### Crystals that contain aluminium: density and volume per atom

Below are calculated density and volume per atom for 14 crystals that contain aluminium. The values come from r2SCAN calculations run in VASP 6.6.1. Unlike the other columns, the mean atomic mass does not come from the calculations but from the formula.

\begin{tabular}{lrrr}
\hline
crystal & density (g/cm³) & volume per atom (Å³) & mean atomic mass (u) \\
\hline
GaAl3N4 (R-3m) & 5.0 & 8.514 & 25.84 \\
Al3CoNiRu (P-3m1) & 6.9 & 12.098 & 49.94 \\
AlB3P4 (P-43m) & 2.8 & 13.810 & 22.91 \\
Ti2Al3Cu (Cm) & 4.4 & 15.092 & 40.04 \\
TiAlRu (Amm2) & 6.3 & 15.347 & 58.64 \\
Ti2AlPt (P3m1) & 8.2 & 16.057 & 79.45 \\
AlIn2AsN2 (Imm2) & 5.8 & 17.241 & 59.93 \\
AlSi2 (R-3m) & 2.7 & 17.353 & 27.72 \\
LuAlGa2S6 (R3) & 4.5 & 19.528 & 53.38 \\
Al5B2As7 (R3m) & 4.0 & 20.346 & 48.64 \\
Al2TeS (P4/mmm) & 4.1 & 21.454 & 53.41 \\
AlGaIn6S8 (Amm2) & 4.2 & 25.796 & 65.13 \\
AlAgTeSe (I2\_12\_12\_1) & 5.1 & 27.550 & 85.36 \\
AlGa2Sb3 (I-4m2) & 5.1 & 29.137 & 88.62 \\
\hline
\end{tabular}

The mean atomic mass follows the volume per atom in most cases: a larger volume per atom, a higher mean atomic mass. Al5B2As7 and TiAlRu do not follow this: Al5B2As7 has the larger volume per atom (20.346 Å³ against 15.347 Å³), but its mean atomic mass is lower (48.64 u against 58.64 u). The volume per atom of AlIn2AsN2 (17.241 Å³) is close to that of AlSi2 (17.353 Å³). Their mean atomic masses, 59.93 u and 27.72 u, are not. The largest volume per atom belongs to AlGa2Sb3 and the smallest volume per atom to GaAl3N4.